# Calculated formation energy, elastic constant C12 and elastic constant C11 of crystals of space group R3

Listed are 12 crystals of space group R3 with their formation energy, elastic constant C12 and elastic constant C11, all computed at the PET-OMat-S+D3(BJ) level in UPET 0.3.1.

| crystal | formation energy (eV/atom) | C12 (GPa) | C11 (GPa) |
|---|---|---|---|
| Ru4SiGe3 | -0.41 | 135 | 322.2 |
| AlGa4InN6 | -0.66 | 113 | 314.8 |
| Y4AlGaN6 | -1.36 | 123 | 176.5 |
| Hf3SeS5 | -1.65 | 33 | 138.5 |
| Sn3SeS5 | -0.52 | 34 | 123.2 |
| AlGa4InSb6 | -0.06 | 35 | 83.8 |
| LuScCl6 | -2.50 | 18 | 38.1 |
| BiSbI6 | -0.73 | 6 | 25.5 |
| SnPbCl6 | -1.33 | 14 | 24.0 |
| TiPbBr6 | -1.34 | 13 | 23.9 |
| SnPbBr6 | -1.04 | 12 | 23.0 |
| SnPbI6 | -0.76 | 8 | 21.8 |

Of these crystals, Ru4SiGe3 has the highest elastic constant C12, at 135 GPa, and BiSbI6 the lowest elastic constant C12, at 6 GPa. As a rule, the elastic constant C11 is higher where the elastic constant C12 is higher.

AlGa4InSb6 and Hf3SeS5 run against the tendency. AlGa4InSb6 has the higher elastic constant C12, 35 GPa against 33 GPa, yet the lower elastic constant C11, 83.8 GPa against 138.5 GPa. Another exception concerns TiPbBr6, whose elastic constant C12 of 13 GPa is higher than the 6 GPa of BiSbI6, but whose elastic constant C11 of 23.9 GPa is lower than the 25.5 GPa of BiSbI6. In the series SnPbCl6 14 GPa, SnPbBr6 12 GPa, SnPbI6 8 GPa, one element moves down its group and the elastic constant C12 falls at each step.